So we have 11 crystals that contain titanium. For each, the table shows the minimum optical phonon frequency, maximum zone-centre phonon frequency without LO shift, volume per atom and formation energy, calculated with PBEsol. The code was VASP 6.6.1.

| crystal | structure | min. optical phonon at Γ (cm⁻¹) | max. phonon at Γ, no LO shift (cm⁻¹) | volume per atom (Å³) | formation energy (eV/atom) |
|---|---|---|---|---|---|
| Sr2ZrTiO6 | Fm-3m | −143 | 843.76 | 12.9 | −3.31 |
| Sc2Ti2O7 | Fd-3m | −123 | 816.55 | 10.6 | −3.30 |
| BaCaTi2O6 | Imm2 | −102 | 799.88 | 12.2 | −3.21 |
| TiGeO3 | R-3 | 101 | 676.69 | 14.0 | −2.37 |
| ZrTiO4 | P-4m2 | −145 | 674.83 | 10.4 | −3.24 |
| TiNbAl6 | P4/mmm | 159 | 357.62 | 15.6 | −0.42 |
| Ti2AlMo | Heusler | 168 | 339.90 | 15.5 | −0.32 |
| TiAl12 | Im-3 | 121 | 322.96 | 16.8 | −0.07 |
| Ti2CdSi | Pmmm | 117 | 313.87 | 16.0 | −0.31 |
| TiNbMo2 | Heusler | 181 | 275.44 | 15.8 | −0.10 |
| TiMo | Cmmm | 175 | 237.46 | 15.4 | −0.09 |

Now compare the maximum zone-centre phonon frequency without LO shift with the formation energy. A higher maximum zone-centre phonon frequency without LO shift mostly comes with a lower formation energy. The trend isn't perfect. Compare TiAl12 with TiNbMo2. Maximum zone-centre phonon frequency without LO shift: 322.96 cm⁻¹ and 275.44 cm⁻¹. Formation energy: −0.07 eV/atom and −0.10 eV/atom. So TiAl12 has the higher maximum zone-centre phonon frequency without LO shift, but its formation energy is higher.

Here are the phonon frequencies. Watch for negative values. Each one marks an imaginary frequency. That tells us this form of the structure is not stable.